Using VASP 6.6.1 at the LAK level, I obtained the density of states near the Fermi level and Fermi velocity for 9 crystals of two elements, as tabulated below. The geometries come from an earlier relaxation with PBEsol, not from the method used for the properties. Unlike the other columns, the mean atomic mass requires no calculation and is derived from the formula alone.

```
crystal  structure  mean atomic mass (u)  DOS within 0.2 eV of the Fermi level (states/eV per atom)  mean Fermi velocity (×10⁵ m/s)
FeNi3         C2/m                  58.0                                                      0.824                             3.4
NiPt     CsCl type                 126.9                                                      1.415                             3.7
Al3Rh        P-6m2                  46.0                                                      0.455                             5.4
Hg2Pb       P6/mmm                 202.8                                                      0.341                            10.7
Cu2Pt        P-3m1                 107.4                                                      0.327                             8.9
NbB2        P6/mmm                  38.2                                                      0.320                             8.7
NbMo2         Fmmm                  94.9                                                      0.474                             8.4
TaNi3       I4/mmm                  89.3                                                      0.360                             4.6
TiCu        P4/nmm                  55.7                                                      0.544                             4.0
```

The Fermi velocity ranges from 3.4 ×10⁵ m/s for FeNi3 to 10.7 ×10⁵ m/s for Hg2Pb. As a rule, though not without exceptions, the crystals with a higher density of states near the Fermi level are those whose Fermi velocity is lower. An exception is found for Hg2Pb and NbB2: the density of states near the Fermi level of Hg2Pb is higher (0.341 states/eV per atom against 0.320 states/eV per atom), yet its Fermi velocity is higher (10.7 ×10⁵ m/s against 8.7 ×10⁵ m/s). I find another exception in NbMo2 and TaNi3. With 0.474 states/eV per atom against 0.360 states/eV per atom, NbMo2 has the higher density of states near the Fermi level, but its Fermi velocity is higher than that of TaNi3, at 8.4 ×10⁵ m/s compared with 4.6 ×10⁵ m/s. The mean Fermi velocity is 3.9 ×10⁵ m/s for the 3 crystals that contain nickel and 7.7 ×10⁵ m/s for those that do not.